Here we look at 18 films with (10-10) faces. Their electron affinity, minimum direct gap and ionisation energy, as listed below, are results of calculations with HSE06@PBE, performed in GPAW. The crystal structures used here had previously been relaxed with PBE.

| crystal | crystal structure | film | electron affinity (eV) | minimum direct gap (eV) | ionisation energy (eV) |
|---|---|---|---|---|---|
| Cs2BrCl(10-10) | R-3m | 4.4 Å | 1.607 | 4.43 | 6.037 |
| LuF3(10-10) | P-3m1 | 13.4 Å | 1.672 | 9.74 | 11.171 |
| SiC(10-10) | P6_3mc | 8.0 Å, H-capped | 1.862 | 3.77 | 5.628 |
| NaS(10-10) | P-62m | 4.4 Å | 1.938 | 2.47 | 4.192 |
| BaLiBi(10-10) | P-62m | 7.3 Å | 2.192 | 0.88 | 3.048 |
| CsInI2(10-10) | P-3m1 | 9.0 Å | 2.403 | 3.32 | 5.648 |
| SiGe(10-10) | R-3m | 6.9 Å, H-capped | 3.087 | 2.19 | 5.251 |
| MgTe(10-10) | wurtzite | 16.0 Å | 3.148 | 3.16 | 6.308 |
| Mg3Te2Se(10-10) | P6_3mc | 7.8 Å | 3.199 | 3.01 | 6.209 |
| GaAs(10-10) | wurtzite | 3.5 Å | 3.423 | 2.42 | 5.694 |
| Li3Al2GaO6(10-10) | P31m | 4.6 Å | 3.448 | 3.90 | 7.346 |
| ZnS(10-10) | wurtzite | 10.0 Å | 3.482 | 3.35 | 6.833 |
| AlSb(10-10) | wurtzite | 7.6 Å | 3.530 | 1.76 | 5.222 |
| Zn2SeS(10-10) | P6_3mc | 10.3 Å | 3.709 | 2.58 | 6.285 |
| MgZn3O4(10-10) | – | 11 Å, Mg at the surface | 3.818 | 2.82 | 6.642 |
| Pb3Te2Se(10-10) | P-3m1 | 7.9 Å | 3.951 | 1.14 | 5.030 |
| BP(10-10) | wurtzite | 13.8 Å | 4.087 | 2.23 | 5.339 |
| AlInS3(10-10) | R-3 | 5.5 Å | 4.330 | 2.78 | 7.099 |

In most cases, a crystal whose ionisation energy is higher also has a minimum direct gap that is larger. Not every crystal fits this picture. For AlInS3(10-10) the ionisation energy is 7.099 eV, which is higher than the 6.037 eV of Cs2BrCl(10-10), but for Cs2BrCl(10-10) the minimum direct gap is 4.43 eV, and that of AlInS3(10-10), 2.78 eV, is smaller.

A further exception concerns Zn2SeS(10-10) and SiC(10-10): Zn2SeS(10-10) has the higher ionisation energy (6.285 eV against 5.628 eV), yet its minimum direct gap is smaller than that of SiC(10-10) (2.58 eV against 3.77 eV). Of the crystals in the table, LuF3(10-10) has the largest minimum direct gap, 9.74 eV, and BaLiBi(10-10) has the smallest, 0.88 eV.